### Computed mean nearest-neighbour distance, maximum zone-centre phonon frequency without LO shift and minimum optical phonon frequency of selected crystals that contain antimony

The table below gives the mean nearest-neighbour distance, maximum zone-centre phonon frequency without LO shift and minimum optical phonon frequency of 11 crystals that contain antimony, which I calculated with PBE+D3 in CP2K 2026.2.

<table>
<tr><th>crystal</th><th>structure</th><th>mean nearest-neighbour distance (Å)</th><th>max. phonon at Γ, no LO shift (cm⁻¹)</th><th>min. optical phonon at Γ (cm⁻¹)</th></tr>
<tr><td>Bi4Sb</td><td>I4/mmm</td><td>3.3559</td><td>75.58</td><td>38.9</td></tr>
<tr><td>Sb2Te3</td><td>R-3m</td><td>3.0754</td><td>162.31</td><td>50.8</td></tr>
<tr><td>GaIn2Sb3</td><td>P3m1</td><td>2.7743</td><td>212.46</td><td>31.0</td></tr>
<tr><td>SiSb2</td><td>Pa-3</td><td>2.7869</td><td>242.77</td><td>56.8</td></tr>
<tr><td>Ga3SbAs2</td><td>I-4m2</td><td>2.5277</td><td>253.51</td><td>34.6</td></tr>
<tr><td>AlIn3SbAs3</td><td>P3m1</td><td>2.6472</td><td>298.16</td><td>31.0</td></tr>
<tr><td>GaAlSb2</td><td>P3m1</td><td>2.6804</td><td>312.87</td><td>66.7</td></tr>
<tr><td>Al2GaSb3</td><td>P3m1</td><td>2.6810</td><td>323.06</td><td>47.5</td></tr>
<tr><td>Ga2InSbP2</td><td>P3m1</td><td>2.4946</td><td>327.95</td><td>38.8</td></tr>
<tr><td>Al2SbAs</td><td>R3m</td><td>2.5268</td><td>355.71</td><td>60.7</td></tr>
<tr><td>AlBSbN</td><td>P-6m2</td><td>2.0104</td><td>914.48</td><td>−232.3</td></tr>
</table>

I see a general tendency for the maximum zone-centre phonon frequency without LO shift to decrease as the mean nearest-neighbour distance increases. Al2GaSb3 goes against this. Its mean nearest-neighbour distance is larger than that of Ga3SbAs2 (2.6810 Å against 2.5277 Å), yet its maximum zone-centre phonon frequency without LO shift is higher (323.06 cm⁻¹ against 253.51 cm⁻¹). AlBSbN has the highest maximum zone-centre phonon frequency without LO shift in the table, at 914.48 cm⁻¹, and Bi4Sb the lowest, at 75.58 cm⁻¹. Taking only the 5 crystals that contain aluminium, the mean maximum zone-centre phonon frequency without LO shift is 440.86 cm⁻¹, compared with 212.43 cm⁻¹ for all other entries. I report imaginary phonon frequencies with a minus sign in the table. A structure with such a mode is not stable in this form.